**Crystals that contain silicon and their calculated volume per atom and density**

The table lists the volume per atom and density of 9 crystals that contain silicon, as calculated with Tersoff in LAMMPS. The column of mean atomic masses is taken from the formulas and does not stem from the calculations.

```
crystal  structure  mean atomic mass (u)  volume per atom (Å³)  density (g/cm³)
SiGe5        I-4m2                    65                 22.16             4.89
SiGe3        P-6m2                    61                 21.94             4.65
Si7Ge9        P3m1                    53                 21.44             4.12
Si3Ge         Pmm2                    39                 20.64             3.16
Si3Ge       P2_1/m                    39                 20.64             3.16
Si3Ge         P2/m                    39                 20.64             3.16
Si15Ge        Amm2                    31                 20.18             2.54
Si5C3           Cm                    22                 12.45             2.94
Si2C3        I-4m2                    18                  9.45             3.24
```

Of all entries, the volume per atom is largest for SiGe5 (22.16 Å³) and smallest for Si2C3 (9.45 Å³).